# Density and mean nearest-neighbour distance for a set of crystals of three elements

The following 11 crystals of three elements are listed with their density and mean nearest-neighbour distance, as calculated with PET-OMat-S in the program UPET 0.3.1. Unlike the other columns, the mean atomic mass is not calculated but taken from the formula of each crystal.

```
crystal      structure  density (g/cm³)  mean atomic mass (u)  mean nearest-neighbour distance (Å)
SnSiO4          I4_1/a            5.752                  35.1                                1.742
Al5In3N8            Cm            4.917                  37.0                                1.949
MgHfO3             R3c            7.178                  50.2                                2.044
Y2AlN3            C2/m            5.205                  41.1                                2.189
Nb3AlN4          P-6m2            7.059                  45.2                                2.194
LaAlNi4          P-6m2            7.420                  66.8                                2.528
HfSiS           P4/nmm            7.901                  79.5                                2.602
GaNi3Hg2        P4/mmm           12.277                 107.8                                2.615
MnAuSb    half-Heusler            9.180                 124.6                                2.800
AgAu5Pt6          I4mm           18.790                 188.6                                2.817
AgBiSe2       I4_1/amd            7.751                 118.7                                2.920
```

As a rule, the crystals with the larger mean nearest-neighbour distance are also those whose mean atomic mass is higher. The trend does not hold everywhere. Compared with MgHfO3, Y2AlN3 has a larger mean nearest-neighbour distance (2.189 Å against 2.044 Å), but its mean atomic mass is lower (41.1 u against 50.2 u). Of the crystals in the table, AgBiSe2 has the largest mean nearest-neighbour distance at 2.920 Å, and SnSiO4 has the smallest, at 1.742 Å. MnAuSb and AgAu5Pt6 have nearly the same mean nearest-neighbour distance (2.800 Å and 2.817 Å) but clearly different values of the mean atomic mass: 124.6 u and 188.6 u.